## Phosphorus-doped crystals, with calculated distance to the site's neighbours, substitution energy, maximum atomic spin moment and maximum gap near the Fermi level

Listed below are 8 phosphorus-doped crystals with their distance to the site's neighbours, substitution energy, maximum atomic spin moment and maximum gap near the Fermi level, as calculated with PBEsol in the unnamed plane-wave code.

\begin{tabular}{lrrrrrr}
\hline
crystal & crystal structure & defect & mean distance to neighbours (Å) & substitution energy (eV) & max. spin moment of an atom (μB) & max. gap near the Fermi level (eV) \\
\hline
NaCrS2 & R-3m & P-doped, cell of 28 atoms & 2.3253 & 2.0 & 2.653 & 0.543 \\
TiSiGeSnO8 & Imm2 & P-doped, cell of 36 atoms & 2.2767 & 6.2 & 0.355 & 0.575 \\
AlAgO2 & R-3m & P-doped, cell of 52 atoms & 2.3226 & 6.7 & 0.315 & 0.720 \\
TaNbO5 & P2/m & P-doped, cell of 28 atoms & 2.4785 & 5.3 & 0.415 & 0.778 \\
ZrTiO4 & Pmc2\_1 & P-doped, cell of 24 atoms & 2.6667 & 6.5 & 0.415 & 0.815 \\
Zn2CuAs2O8 & P-1 & P-doped, cell of 26 atoms & 1.5570 & -3.7 & 0.613 & 0.960 \\
TaAlO4 & C2/m & P-doped, cell of 36 atoms & 2.3420 & 8.5 & 0.346 & 1.319 \\
HfO2 & Pbca & P-doped, cell of 48 atoms & 2.4587 & 9.1 & 0.303 & 2.117 \\
\hline
\end{tabular}

No crystal in the table exceeded P-doped HfO2 in substitution energy, which came to 9.1 eV, and none fell below P-doped Zn2CuAs2O8, at -3.7 eV. The crystals with the larger maximum atomic spin moment generally had the lower substitution energy. Compared with P-doped Zn2CuAs2O8, P-doped NaCrS2 had a larger maximum atomic spin moment, 2.653 μB against 0.613 μB, but a higher substitution energy, 2.0 eV against -3.7 eV, contrary to the tendency. Only neutral defects were considered, and the energies assumed exchange of atoms with the pure elements.